### On the mean nearest-neighbour distance, minimum direct gap and density of crystals of space group R3m

The table below lists the mean nearest-neighbour distance, minimum direct gap and density of 10 crystals of space group R3m, as calculated with PBEsol in VASP 6.6.1.

| crystal | mean nearest-neighbour distance (Å) | minimum direct gap (eV) | density (g/cm³) |
|---|---|---|---|
| CdAl2O4 | 1.91 | 2.5 | 5.009 |
| B5As4P | 2.03 | 2.5 | 4.837 |
| LiAlO2 | 1.77 | 2.0 | 2.711 |
| Zn2SeS | 2.35 | 1.4 | 4.828 |
| Ga3In2P5 | 2.40 | 0.8 | 4.446 |
| MgZn3Cd3Se7 | 2.50 | 0.8 | 5.194 |
| MgPb3Te2Se2 | 3.00 | 0.5 | 7.612 |
| Cd8Se5S3 | 2.58 | 0.5 | 5.361 |
| Ge4SnTe5 | 2.88 | 0.5 | 6.409 |
| Zn4Te2SeS | 2.46 | 0.4 | 5.360 |

Averaged over the 3 crystals that contain tellurium, the minimum direct gap was 0.5 eV, and over the remaining ones 1.5 eV. A smaller minimum direct gap was usually found in the crystals whose mean nearest-neighbour distance was larger. One exception was MgPb3Te2Se2, whose mean nearest-neighbour distance of 3.00 Å was larger than the 2.46 Å of Zn4Te2SeS, while its minimum direct gap, 0.5 eV, was larger than that of Zn4Te2SeS, 0.4 eV. These calculations did not show whether all of the crystals could actually be made, and some of them existed only on paper.